## Calculated Poisson's ratio and Young's modulus of crystals that contain titanium

This table holds calculated Poisson's ratio and Young's modulus for 12 crystals that contain titanium. The method is SevenNet-l3i5, the program SevenNet 0.13.0.

```
crystal             Poisson's ratio  Young's modulus (GPa)
Hf3Ti5N8 (P-4m2)             0.2865                  336.2
ZrHfTiN3 (I4mm)              0.2889                  317.8
Hf2Ti2VN5 (Imm2)             0.3163                  289.1
TiSiSn2O8 (Immm)             0.2845                  256.2
Ti3VO8 (C2/m)                0.3168                  238.7
HfTiSiGeO8 (I-4m2)           0.3234                  233.3
Hf2TiNbO8 (Cmm2)             0.3218                  217.6
Hf4Ti4C5 (C2/m)              0.2932                  205.7
Ti4Ni4SiGe3 (Pm)             0.3381                  154.1
ScTiRuBiO6 (R3)              0.3983                   86.4
Ti2CuPt (P4/mmm)             0.4394                   55.9
TiCdCu2Se4 (I-42m)           0.3830                   39.4
```

Young's modulus and Poisson's ratio tend to move in opposite directions, a higher Young's modulus mostly paired with a lower Poisson's ratio. One exception is ZrHfTiN3. Its Young's modulus is higher than that of TiSiSn2O8, 317.8 GPa against 256.2 GPa, but its Poisson's ratio is higher, 0.2889 against 0.2845.

The 3 crystals that contain nitrogen have a mean Young's modulus of 314.4 GPa, the others one of 165.3 GPa. Of all entries, Hf3Ti5N8 has the highest Young's modulus (336.2 GPa) and TiCdCu2Se4 the lowest (39.4 GPa).